# The minimum direct gap and electron affinity of films with (001) faces that contain oxygen

The table covers 7 films with (001) faces that contain oxygen. Its columns give the minimum direct gap and electron affinity, as calculated with r2SCAN in VASP. The crystal structures had been relaxed with PBEsol before these calculations.

| crystal | crystal structure | film | minimum direct gap (eV) | electron affinity (eV) |
|---|---|---|---|---|
| CaO(001) | rock salt | 7.2 Å | 3.34 | 0.89 |
| TiO2(001) | P4_2/mnm | 7.4 Å | 2.03 | 4.02 |
| LiInO2(001) | I4_1/amd | 9.3 Å | 2.23 | 3.75 |
| TiMoN2O2(001) | C2/m | 6.3 Å | 1.99 | 4.87 |
| TiGeO4(001) | P-42_1m | 11.8 Å | 2.06 | 4.11 |
| SnO2(001) | rutile | 6.4 Å | 1.30 | 5.94 |
| CO2(001) | P4_12_12 | 5.6 Å | 6.13 | 3.49 |

Crystals with a larger electron affinity mostly have a smaller minimum direct gap. The tendency does not hold for TiGeO4(001) and TiO2(001). The electron affinity of TiGeO4(001) is larger: 4.11 eV against 4.02 eV. But its minimum direct gap is larger: 2.06 eV against 2.03 eV.